Below are 11 crystals of space group C2/c. Their volume per atom and effective electron mass come from PBE calculations carried out in the unnamed plane-wave code. The mean atomic mass is not a result of the calculations. It follows from the formula.

| crystal | mean atomic mass (u) | volume per atom (Å³) | electron mass (mₑ) |
|---|---|---|---|
| AgBiO2 | 87.21 | 16.448 | 0.5 |
| InAuS3 | 81.59 | 23.051 | 0.6 |
| GaAuS3 | 72.57 | 21.104 | 0.5 |
| BaCuAgO2 | 68.15 | 18.095 | 1.2 |
| Ba2MnO3 | 62.93 | 18.181 | 1.2 |
| Zr2PtSnS8 | 62.73 | 23.225 | 0.7 |
| ScGaInN3 | 45.25 | 11.510 | 0.2 |
| CaGa4O7 | 35.91 | 14.031 | 0.4 |
| Na2LiAgO2 | 32.13 | 15.290 | 0.9 |
| ScAlO3 | 23.99 | 9.698 | 2.4 |
| Mg3Al2N4 | 20.32 | 11.088 | 0.3 |

The volume per atom does not follow the effective electron mass in any clear way here. Averaged over the 6 crystals that contain oxygen, the effective electron mass is 1.1 mₑ. For the remaining crystals the mean is 0.5 mₑ. Of all entries, ScAlO3 has the largest effective electron mass (2.4 mₑ) and ScGaInN3 has the smallest (0.2 mₑ).